## Computed formation energy and shear modulus for crystals that contain indium

The table below has 10 crystals that contain indium in it. The columns are formation energy and shear modulus. None of it is measured. It all comes from PET-OMat-S runs in UPET 0.3.1.

<table>
<tr><th>crystal</th><th>structure</th><th>formation energy (eV/atom)</th><th>shear modulus (GPa)</th></tr>
<tr><td>In4C3N</td><td>Pm-3m</td><td>1.1809</td><td>74.9</td></tr>
<tr><td>AlInB10As12</td><td>Cm</td><td>0.1142</td><td>74.9</td></tr>
<tr><td>MnInNiAu</td><td>P-43m</td><td>-0.0510</td><td>17.6</td></tr>
<tr><td>AlGa2InSb4</td><td>Pm</td><td>-0.1203</td><td>23.7</td></tr>
<tr><td>GaIn3Sb3As</td><td>Cm</td><td>-0.1422</td><td>21.8</td></tr>
<tr><td>Ga5InSb3P3</td><td>Pm</td><td>-0.2136</td><td>33.7</td></tr>
<tr><td>AlGa3In2SbAs5</td><td>Cm</td><td>-0.2420</td><td>28.9</td></tr>
<tr><td>AlIn3N4</td><td>P-43m</td><td>-0.2960</td><td>70.0</td></tr>
<tr><td>Cs3K9In2As6</td><td>Pm</td><td>-0.3937</td><td>5.3</td></tr>
<tr><td>Sc3AlIn2N6</td><td>C2/m</td><td>-1.0192</td><td>118.4</td></tr>
</table>

In this set of crystals, the shear modulus and the formation energy don't show a clear connection. Which crystal has the highest formation energy? That's In4C3N, at 1.1809 eV/atom. The lowest belongs to Sc3AlIn2N6, at -1.0192 eV/atom.

Calculations like these do not show if all these crystals can be made. Some of them exist only on paper.